The table lists 7 point defects in crystals that contain germanium with their substitution energy and distance to the site's neighbours. We calculate all values with PBE in GPAW.

| crystal | crystal structure | defect | substitution energy (eV) | mean distance to neighbours (Å) |
|---|---|---|---|---|
| Si3Ge3N8 | P-6 | B-doped, cell of 28 atoms | 2.73 | 1.62 |
| Si2Ge | P-3m1 | C-doped, cell of 24 atoms | 1.75 | 2.06 |
| Si5Ge7 | P3m1 | P-doped, cell of 36 atoms | 0.30 | 2.42 |
| Si5Ge3 | R3m | Ga-doped, cell of 32 atoms | 0.49 | 2.43 |
| Ge7Sn | Pmm2 | As-doped, cell of 32 atoms | 0.29 | 2.56 |
| Ge2Sn | P3m1 | Si-doped, cell of 24 atoms | 0.21 | 2.62 |
| GeSe | – | Te-doped, sheet, cell of 36 atoms | 0.38 | 2.82 |

The substitution energy of B-doped Si3Ge3N8 is 2.73 eV. This is the highest value here. The lowest value belongs to Si-doped Ge2Sn, at 0.21 eV. The table shows a trend. The substitution energy is usually lower in crystals whose distance to the site's neighbours is larger. An exception is Te-doped GeSe against As-doped Ge7Sn. Its distance to the site's neighbours is larger (2.82 Å against 2.56 Å), yet its substitution energy is higher (0.38 eV against 0.29 eV). Here the defects are neutral. We give their energies for atoms exchanged with the pure elements.